### Gap between filled and empty levels and maximum atomic spin moment of point defects in crystals that contain hafnium

Below are the gap between filled and empty levels and maximum atomic spin moment for 10 point defects in crystals that contain hafnium. I computed every value with r2SCAN in VASP. The crystal structures had been relaxed with PBE before these calculations.

| crystal | crystal structure | defect | gap between filled and empty levels (eV) | max. spin moment of an atom (μB) |
|---|---|---|---|---|
| Zr2HfTiO8 | P-42m | 12.5% N | 1.74 | 0.561 |
| ZrHf3O8 | P-4m2 | Hf vacancy (site 1 of 2), cell of 47 atoms | 0.80 | 0.636 |
| Hf3Si3N8 | R3 | N vacancy (next to 2 Si), cell of 27 atoms | 0.69 | 0.112 |
| SrHfO3 | cubic perovskite | O interstitial, cell of 41 atoms | 0.66 | 0.942 |
| HfO2 | P4_2/nmc | Ta-doped, cell of 24 atoms | 0.38 | 0.721 |
| Zr3Hf2O10 | I4/mmm | 10% N | 0.00 | 0.467 |
| Hf2SiGeO8 | I-4 | Hf vacancy (site 1 of 2), cell of 23 atoms | 0.00 | 0.646 |
| HfTiO4 | P-42_1m | Hf vacancy, cell of 23 atoms | 0.00 | 0.829 |
| Ba2ZrHfO6 | P4/mmm | 16.7% Cl | 0.00 | 0.145 |
| Zr2HfSiO8 | Cmm2 | Zr vacancy (site 2 of 2), cell of 23 atoms | 0.00 | 0.697 |

Sorting by the maximum atomic spin moment does not bring the gap between filled and empty levels into any recognisable order.